**Calculated degree of spin polarisation near the Fermi level and maximum atomic spin moment of crystals of space group P-62m**

Consider the 7 crystals of space group P-62m in the table below, whose degree of spin polarisation near the Fermi level and maximum atomic spin moment have been obtained from r2SCAN calculations run in GPAW. The crystal structures used here had been relaxed beforehand with another method, PBEsol. Note that the column for the mean atomic mass comes from the formula alone and not from the calculations.

```
crystal,degree of spin polarisation (%),mean atomic mass (u),max. spin moment of an atom (μB)
MnRuAs,53.6,77,3.767
TiCoGe,16.8,60,0.489
Ti3Co3SiGe2,13.6,55,0.419
CoWGe,13.5,105,1.098
Nb3Co3SiGe2,13.1,70,0.761
HfMnB,8.6,81,2.148
Co3W3SiGe2,1.2,100,1.036
```

As a rule, though not without exceptions, a larger maximum atomic spin moment goes together with a higher mean atomic mass in this table. A case that runs against it is MnRuAs, whose maximum atomic spin moment of 3.767 μB exceeds the 1.098 μB of CoWGe, while its mean atomic mass of 77 u is lower than the value for CoWGe, 105 u. Among the crystals, 3 contain silicon. Their mean maximum atomic spin moment is 0.739 μB, against 1.875 μB for the others. The maximum atomic spin moment ranges from 0.419 μB for Ti3Co3SiGe2 up to 3.767 μB for MnRuAs.